Band gap, formation energy, mean nearest-neighbour distance and density: crystals of space group R3c

This table holds calculated band gap, formation energy, mean nearest-neighbour distance and density for 14 crystals of space group R3c. The method is PBE, and the program is VASP.

| crystal | band gap (eV) | formation energy (eV/atom) | mean nearest-neighbour distance (Å) | density (g/cm³) |
|---|---|---|---|---|
| CrAlO3 | 1.838 | -2.4767 | 1.900 | 4.508 |
| CoRuO3 | 0.000 | -0.8501 | 1.945 | 6.749 |
| LiAgF3 | 0.000 | -1.8269 | 1.954 | 4.320 |
| TiRuO3 | 0.417 | -2.0015 | 1.981 | 6.285 |
| TiIrO3 | 0.000 | -1.6277 | 1.997 | 8.714 |
| CrInO3 | 0.847 | -1.7211 | 2.022 | 6.301 |
| GaBiO3 | 2.908 | -1.4896 | 2.031 | 8.568 |
| CoSnO3 | 0.000 | -1.1965 | 2.041 | 6.447 |
| MnTlO3 | 0.000 | -1.1499 | 2.042 | 8.835 |
| PbGeO3 | 0.000 | -1.3037 | 2.095 | 9.207 |
| ZnSiSe3 | 0.000 | -0.2437 | 2.450 | 5.226 |
| LiSbS3 | 0.520 | -0.3469 | 2.505 | 3.612 |
| AlBiSe3 | 0.997 | -0.5110 | 2.627 | 6.083 |
| K3SbS4 | 2.137 | -0.8911 | 2.689 | 2.487 |

- The mean nearest-neighbour distance ranges from 1.900 Å for CrAlO3 up to 2.689 Å for K3SbS4.
- Crystals with a higher formation energy mostly have a larger mean nearest-neighbour distance too.
- GaBiO3 and CoRuO3 are one counterexample. The formation energy of CoRuO3 (-0.8501 eV/atom) is higher than that of GaBiO3 (-1.4896 eV/atom), but the mean nearest-neighbour distance of CoRuO3 (1.945 Å) is smaller than that of GaBiO3 (2.031 Å).